Crystals of space group P-4m2 and their elastic constant C12 and density

This section reports the elastic constant C12 and density of 10 crystals of space group P-4m2. The values were computed at the PET-OMat-S level using UPET.

```
crystal     C12 (GPa)  density (g/cm³)
FeNi3PtIr3     165.43             16.1
Mn3In2Co3      106.93              8.3
Y2MnFePb2       51.97              8.2
Zn3CdO4         66.16              5.8
B2SbAs          24.38              5.6
YGaN2           52.67              5.2
In2AsP          21.06              5.0
AlInB2N4        60.25              5.0
GaInP2          27.54              4.3
InBP2           48.79              4.3
```

Crystals with a higher elastic constant C12 tend to have a higher density as well. The tendency does not hold for AlInB2N4 and B2SbAs. Of the two, AlInB2N4 has the higher elastic constant C12, at 60.25 GPa compared with 24.38 GPa. Its density, however, is lower: 5.0 g/cm³ compared with 5.6 g/cm³.